# Work function and density of states near the Fermi level, films with (10-10) faces that contain silicon

This table gives 9 films with (10-10) faces that contain silicon with their work function and density of states near the Fermi level, calculated in VASP with PBEsol.

```
crystal,crystal structure,film,work function (eV),DOS within 0.2 eV of the Fermi level (states/eV per atom)
ScCuSi(10-10),–,"11 Å, Sc at the surface",3.2,0.314
CaNi2Si(10-10),P6_3/mmc,10.3 Å,3.6,0.553
MgSc2Cu3Si3(10-10),–,"11 Å, Mg at the surface",4.0,0.458
MgAgPtSi(10-10),–,"7 Å, Ag at the surface",4.5,0.475
HfSi(10-10),NiAs type,15.9 Å,4.6,0.275
Pd2Si(10-10),P-62m,16.8 Å,4.8,0.230
Pd6Si2Ge(10-10),P-62m,11.3 Å,4.8,0.258
CoNiSi4(10-10),R-3m,5.4 Å,4.8,0.460
AlIr2Si2(10-10),P-3m1,3.6 Å,5.0,0.743
```

Density of states near the Fermi level spans from 0.230 states/eV per atom for Pd2Si(10-10) to 0.743 states/eV per atom for AlIr2Si2(10-10). Work function and density of states near the Fermi level are not clearly related here.